The table lists the surface energy and band gap of 9 films with (010) faces that contain chlorine, calculated with PBEsol in GPAW.

\begin{tabular}{lrrrr}
\hline
crystal & crystal structure & film & surface energy (J/m²) & band gap (eV) \\
\hline
Bi4PClO4(010) & C2/m & 7.7 Å & 0.595 & 1.01 \\
LiAuAsCl(010) & Pmmn & 14.3 Å & 0.459 & 0.00 \\
Na2Ag3Cl5(010) & C2/m & 5.9 Å & 0.338 & 1.97 \\
Li4BrCl3(010) & C2/m & 7.3 Å & 0.328 & 4.82 \\
SrCl2(010) & Pnnm & 13.3 Å & 0.297 & 4.95 \\
BaCl2(010) & Pnma & 9.4 Å & 0.291 & 5.02 \\
CaCl2(010) & Pnnm & 12.8 Å & 0.279 & 5.28 \\
Na2CdCl4(010) & Pbam & 5.9 Å & 0.231 & 3.99 \\
RbK2Cl3(010) & Immm & 12.7 Å & 0.119 & 4.94 \\
\hline
\end{tabular}

CaCl2(010) shows the largest band gap of the set, 5.28 eV, and LiAuAsCl(010) the smallest, 0.00 eV. Crystals with a higher surface energy tend to have a smaller band gap. The trend does not hold for SrCl2(010) against Na2CdCl4(010). Although SrCl2(010) has a higher surface energy, 0.297 J/m² compared with 0.231 J/m², its band gap of 4.95 eV is larger than the 3.99 eV of Na2CdCl4(010). The same holds for BaCl2(010) relative to RbK2Cl3(010). At 0.291 J/m², its surface energy is higher than the 0.119 J/m² of RbK2Cl3(010), yet its band gap, 5.02 eV, is larger than the 4.94 eV of RbK2Cl3(010).